Here you will find 8 point defects in crystals that contain nitrogen together with their defect formation energy, outward shift of the neighbours and maximum shift of a host atom. Every value comes from a PET-MAD-S 1.6 calculation run in UPET 0.3.1.

\begin{tabular}{lrrrrr}
\hline
crystal & crystal structure & defect & defect formation energy (eV) & mean outward shift of neighbours (Å) & max. shift of a host atom (Å) \\
\hline
Hf2TiN3 & P-3m1 & Ti vacancy, cell of 47 atoms & 3.028 & 0.1 & 0.11 \\
ZrTiN2 & P4/mmm & N vacancy (next to 4 Ti and 2 Zr), cell of 31 atoms & 2.758 & 0.1 & 0.08 \\
CaN2 & I4/mmm & Ca vacancy, cell of 23 atoms & 0.699 & 0.0 & 0.04 \\
YInN2 & P4/mmm & Y-on-In antisite, cell of 32 atoms & -4.415 & 0.0 & 0.04 \\
ZrHf5N6 & P2/m & N vacancy (site 4 of 4), cell of 23 atoms & 3.219 & 0.0 & 0.03 \\
InN & rock salt & N vacancy, cell of 31 atoms & 1.524 & 0.0 & 0.01 \\
WMo7N8 & Pmm2 & N vacancy (site 4 of 4), cell of 31 atoms & 1.471 & 0.0 & 0.11 \\
AlGa3AsN3 & P3m1 & N-on-As antisite, cell of 32 atoms & -1.574 & -0.1 & 0.19 \\
\hline
\end{tabular}

Of all entries, the N vacancy in InN has the smallest maximum shift of a host atom and the N-on-As antisite in AlGa3AsN3 the largest, at 0.01 Å and 0.19 Å respectively. For these crystals, defect formation energy and maximum shift of a host atom vary largely independently of each other. The defects are neutral, and their energies are for atoms exchanged with the pure elements.